## Computed defect formation energy, maximum shift of a host atom and outward shift of the neighbours of selected gallium vacancies

The data set contains 13 gallium vacancies. For each, the defect formation energy, maximum shift of a host atom and outward shift of the neighbours were calculated with PBEsol, using GPAW.

```
crystal     crystal structure                                                            defect  defect formation energy (eV)  max. shift of a host atom (Å)  mean outward shift of neighbours (Å)
LiGa2CuS4               I-42m                                      Ga vacancy, cell of 31 atoms                          4.34                          0.220                                 -0.18
LiGaS2                   P3m1                                      Ga vacancy, cell of 35 atoms                          4.22                          0.747                                 -0.19
Hf6Ga2Fe                P-62m                                      Ga vacancy, cell of 26 atoms                          3.19                          0.201                                 -0.03
Ga5InAs6                 P31m                        Ga vacancy (site 2 of 2), cell of 35 atoms                          2.98                          0.328                                 -0.31
Ti4AlGaC2               P-6m2                                      Ga vacancy, cell of 31 atoms                          2.88                          0.032                                  0.00
Ga2CuAgSe4                I-4                        Ga vacancy (site 2 of 2), cell of 31 atoms                          2.75                          0.156                                 -0.15
Be4GaRe                 F-43m                                      Ga vacancy, cell of 23 atoms                          2.08                          0.115                                  0.00
Ga4TeSeS2                   –  Ga vacancy (next to 1 Ga, 2 S and 1 Te), sheet, cell of 31 atoms                          2.04                          1.556                                 -0.31
Ga3Sb2As                I-4m2                       Ga vacancy (next to 4 Sb), cell of 29 atoms                          1.94                          0.427                                 -0.42
GaSb              zinc blende                                      Ga vacancy, cell of 31 atoms                          1.87                          0.404                                 -0.40
GaGeTe                      –                               Ga vacancy, sheet, cell of 23 atoms                          1.79                          1.431                                 -0.12
NaGa4                  I4/mmm                        Ga vacancy (4-fold site), cell of 24 atoms                          1.04                          0.071                                 -0.05
YGa2                   P6/mmm                                      Ga vacancy, cell of 23 atoms                          0.64                          0.254                                 -0.25
```

Within the table, the defect formation energy is highest for the Ga vacancy in LiGa2CuS4, at 4.34 eV, and lowest for the Ga vacancy in YGa2, at 0.64 eV. The values of the defect formation energy and of the outward shift of the neighbours appear unrelated across these crystals. Although their defect formation energy is almost equal, 2.08 eV for the Ga vacancy in Be4GaRe and 2.04 eV for the Ga vacancy in Ga4TeSeS2, the outward shift of the neighbours differs markedly: 0.00 Å against -0.31 Å. The 3 crystals that contain sulfur have a mean defect formation energy of 3.53 eV, compared with 2.12 eV for the others. All defects in this set are neutral. Their energies refer to exchange of atoms with the pure elements.